So far I have finished 10 films with (110) faces. The table shows their ionisation energy, electron affinity and minimum direct gap, all calculated with r2SCAN+D4 in VASP 6.6.1. Before these calculations, the structures had been relaxed with r2SCAN.

| crystal | crystal structure | film | ionisation energy (eV) | electron affinity (eV) | minimum direct gap (eV) |
|---|---|---|---|---|---|
| RbBr(110) | rock salt | 9.9 Å | 5.72 | 1.24 | 4.5 |
| KCl(110) | CsCl type | 7.9 Å | 5.81 | 0.80 | 5.0 |
| LaSO(110) | Cmce | 10.7 Å | 3.81 | 1.60 | 2.3 |
| HgCdTe2(110) | Pmc2_1 | 11.9 Å | 5.31 | 4.22 | 1.1 |
| Ca2AuN(110) | Cmcm | 6.8 Å | 2.55 | 2.28 | 0.5 |
| NaHS(110) | P2_1/m | 8.7 Å | 5.27 | 1.35 | 4.0 |
| ZnS(110) | zinc blende | 11.4 Å | 6.32 | 3.39 | 2.9 |
| Li2SiO3(110) | Cmc2_1 | 9.2 Å | 7.14 | 2.08 | 5.3 |
| MgO(110) | rock salt | 10.4 Å | 4.82 | 2.16 | 2.7 |
| SiO2(110) | I-42d | 7.1 Å | 8.33 | 4.04 | 4.3 |

On the whole, a higher ionisation energy is mostly found in the crystals whose minimum direct gap is larger. The trend does not hold for RbBr(110) and ZnS(110). Although the minimum direct gap of RbBr(110) is larger (4.5 eV compared with 2.9 eV), its ionisation energy of 5.72 eV is lower than the 6.32 eV of ZnS(110). Of the crystals in the table, Li2SiO3(110) has the largest minimum direct gap (5.3 eV) and Ca2AuN(110) the smallest minimum direct gap (0.5 eV).